Longitudinal speed of sound and minimum direct gap for crystals with the cubic perovskite structure

Calculated values of longitudinal speed of sound and minimum direct gap for 7 crystals with the cubic perovskite structure follow. Method: SCAN. Program: VASP. The mean atomic mass requires no calculation beyond the formula.

\begin{tabular}{lrrr}
\hline
crystal & longitudinal speed of sound (km/s) & mean atomic mass (u) & minimum direct gap (eV) \\
\hline
MgTiO3 & 9.674 & 24 & 2.925 \\
SrZrO3 & 7.516 & 45 & 4.203 \\
ZrSnO3 & 6.797 & 52 & 2.082 \\
CsCaCl3 & 4.166 & 56 & 6.395 \\
PbTiO3 & 6.533 & 61 & 2.021 \\
PbZrO3 & 5.982 & 69 & 2.738 \\
CsPbCl3 & 3.177 & 89 & 2.303 \\
\hline
\end{tabular}

A higher longitudinal speed of sound mostly goes with a lower mean atomic mass in this table. Compare PbTiO3 and CsCaCl3: longitudinal speed of sound 6.533 km/s against 4.166 km/s, mean atomic mass 61 u against 56 u. Despite the higher longitudinal speed of sound, PbTiO3 has the higher mean atomic mass. The mean longitudinal speed of sound is 5.231 km/s among the 3 crystals that contain lead and 7.038 km/s among the others.